## Density, effective hole mass and formation energy of crystals that contain silicon from calculation

In the following table you will find 8 crystals that contain silicon together with their density, effective hole mass and formation energy. All of these numbers were calculated with PBEsol in VASP.

```json
[
  {"crystal": "Zr2SiGeO8", "structure": "P3", "density (g/cm³)": 2.372, "hole mass (mₑ)": 2.198, "formation energy (eV/atom)": -2.7666},
  {"crystal": "CaLi2SiO4", "structure": "I-42m", "density (g/cm³)": 2.972, "hole mass (mₑ)": 2.198, "formation energy (eV/atom)": -2.7789},
  {"crystal": "Zr2SiSnO8", "structure": "P-1", "density (g/cm³)": 5.624, "hole mass (mₑ)": 2.124, "formation energy (eV/atom)": -2.7894},
  {"crystal": "ZrHfTiSiO8", "structure": "Imm2", "density (g/cm³)": 6.077, "hole mass (mₑ)": 1.784, "formation energy (eV/atom)": -3.1814},
  {"crystal": "SiGe3O8", "structure": "C2/m", "density (g/cm³)": 5.740, "hole mass (mₑ)": 1.269, "formation energy (eV/atom)": -2.0341},
  {"crystal": "Ti3SiC4", "structure": "P-43m", "density (g/cm³)": 3.722, "hole mass (mₑ)": 1.240, "formation energy (eV/atom)": -0.0457},
  {"crystal": "VCoSi", "structure": "half-Heusler", "density (g/cm³)": 5.939, "hole mass (mₑ)": 0.670, "formation energy (eV/atom)": -0.6120},
  {"crystal": "Nb4Co4Si3Ge", "structure": "P-43m", "density (g/cm³)": 7.270, "hole mass (mₑ)": 0.550, "formation energy (eV/atom)": -0.6714}
]
```

On the whole, the effective hole mass is smaller where the density is higher, though not in every case. Compare ZrHfTiSiO8 with Ti3SiC4. Although ZrHfTiSiO8 has the higher density, 6.077 g/cm³ against 3.722 g/cm³, its effective hole mass of 1.784 mₑ is larger than that of Ti3SiC4, 1.240 mₑ. Of all the crystals here, Nb4Co4Si3Ge has the highest density (7.270 g/cm³), while Zr2SiGeO8 has the lowest (2.372 g/cm³).